# Table of degrees of spin polarisation near the Fermi level for crystals that contain manganese

Calculations with PBE in VASP give the degrees of spin polarisation near the Fermi level listed below for 19 crystals that contain manganese. Before these calculations, the structures were relaxed with PBEsol. The mean atomic masses are obtained from the formulas, not from the calculations.

```
crystal	structure	mean atomic mass (u)	degree of spin polarisation (%)
MnFe3Ni2Pt2	Pmmm	91.25	39.7
Mn2AlCu	Pmmm	50.10	34.8
NbMnSi2	P2_1	51.00	3.5
MnFeCo	I4mm	56.57	36.5
Mn3Zn	I4/mmm	57.55	35.8
Mn3ZnN	Pm-3m	48.84	17.8
Mn3Zn4W	P4/mmm	76.27	11.1
MnHg2Ge2	Fmmm	120.28	50.8
MnCo7	P4/mmm	58.43	27.2
MnFeNiPt	Pmmm	91.14	25.1
Mn3Ga	Fm-3m	58.63	7.8
NbMnB	Fmmm	52.88	13.0
MnAs	NiAs type	64.93	16.8
VMn2FeO6	P4/mmm	31.27	58.3
TaMnB4	R3m	46.52	15.2
Mn2GaCo4Si	R-3m	55.43	95.2
Mn3In2Re3C2	Pmmm	97.71	3.5
Mn3Ge	Cu3Au type	59.36	59.3
MnGaNi2	I4/mmm	60.51	8.8
```

There is no clear tendency linking the mean atomic mass to the degree of spin polarisation near the Fermi level here. For the 3 crystals that contain cobalt, the degree of spin polarisation near the Fermi level averages 53.0 %. The other crystals average 25.1 %.